# Densities for crystals that contain niobium

Calculated values (PBEsol, VASP) of the densities are tabulated for 18 crystals that contain niobium. The mean atomic mass requires no calculation beyond the formula.

```
crystal	structure	density (g/cm³)	mean atomic mass (u)
Nb5N6	P6_3/mcm	7.610	50
NbVNi6	Pmm2	9.075	62
Sc2Nb2Al3GaSb4	Cm	6.546	76
Ti5NbO12	C2/m	4.566	29
TiNbO4	Pmma	3.157	34
NbWSi3Ge	Pm	8.412	72
Nb3WO8	Cmmm	7.111	49
HfNbSiC	R3m	8.912	78
NbGe3O8	P-4m2	5.989	37
NbPtSi	half-Heusler	9.992	105
KNb2BiO6	I-42m	6.877	53
TaNb4VN6	P-6	8.750	57
Nb3Pt4WSi4	Pm	12.640	113
NbSi4C5	P3m1	3.979	27
Hf3NbB8	P6/mmm	10.349	60
Nb2AsP	Pmm2	7.408	73
Nb6InPt	P-4m2	10.296	108
HfNbAl6	Cmmm	5.527	54
```

A tendency is seen for the density to be higher in crystals whose mean atomic mass is higher. Sc2Nb2Al3GaSb4 and TaNb4VN6 run against this. Sc2Nb2Al3GaSb4 has the higher mean atomic mass (76 u against 57 u), but its density, 6.546 g/cm³, is lower than the 8.750 g/cm³ of TaNb4VN6. The lower density of Sc2Nb2Al3GaSb4 compared with TaNb4VN6, despite its heavier atoms, follows from the volume per atom, which is 19.3 Å³ for Sc2Nb2Al3GaSb4 against 10.9 Å³ for TaNb4VN6. Density being mean atomic mass divided by volume per atom, this explains it. HfNbSiC and Hf3NbB8 likewise depart from the tendency. The mean atomic mass of HfNbSiC is higher (78 u against 60 u), but its density, at 8.912 g/cm³, is lower than the 10.349 g/cm³ of Hf3NbB8. HfNbSiC is less dense than Hf3NbB8 even though its atoms are heavier. The reason is the larger volume per atom of HfNbSiC, 14.5 Å³, compared with 9.6 Å³ for Hf3NbB8. Density is mean atomic mass over volume per atom. Split by whether they contain platinum, the crystals give mean densities of 10.976 g/cm³ (3 crystals) and 6.951 g/cm³ (the rest).